The table below lists the outward shift of the neighbours, defect formation energy and maximum shift of a host atom of 9 point defects in crystals that contain potassium, calculated with PBEsol in Quantum ESPRESSO.

| crystal | crystal structure | defect | mean outward shift of neighbours (Å) | defect formation energy (eV) | max. shift of a host atom (Å) |
|---|---|---|---|---|---|
| K2Ag2TeSe | P4mm | K vacancy (next to 4 Ag, 4 Se and 1 Te), cell of 23 atoms | −0.064 | 1.994 | 0.2 |
| K2BrCl | P4/mmm | Cl-on-Br antisite, cell of 32 atoms | −0.047 | −0.288 | 0.0 |
| KNbO3 | Amm2 | K vacancy, cell of 29 atoms | 0.027 | 4.578 | 0.0 |
| KPd2O3 | R-3m | K vacancy, cell of 23 atoms | 0.049 | 2.683 | 0.1 |
| KF | rock salt | F vacancy, cell of 31 atoms | 0.081 | 6.264 | 0.1 |
| KH | rock salt | H vacancy, cell of 31 atoms | 0.093 | 1.057 | 0.1 |
| K2TaNbO6 | Fm-3m | Ta vacancy, cell of 39 atoms | 0.116 | 17.902 | 0.1 |
| KTaO3 | cubic perovskite | Ta vacancy, cell of 34 atoms | 0.122 | 18.713 | 0.2 |
| K3Ta2NbO9 | P4/mmm | O vacancy (site 2 of 4), cell of 29 atoms | 0.161 | 5.603 | 0.2 |

The defect formation energy and the outward shift of the neighbours broadly move together: crystals with a higher defect formation energy mostly show a larger outward shift of the neighbours. Compare the K vacancy in KNbO3 with the H vacancy in KH: the former has the higher defect formation energy, at 4.578 eV against 1.057 eV, but its outward shift of the neighbours of 0.027 Å is smaller than the 0.093 Å of the H vacancy in KH. Another such case is the Ta vacancy in K2TaNbO6. Its defect formation energy is higher than that of the O vacancy in K3Ta2NbO9 (17.902 eV and 5.603 eV respectively), yet its outward shift of the neighbours is smaller (0.116 Å as opposed to 0.161 Å). For the 3 entries that contain tantalum, the mean defect formation energy comes to 14.073 eV. For all other entries it is 2.715 eV.

The defects are neutral, and their energies are for atoms exchanged with the pure elements.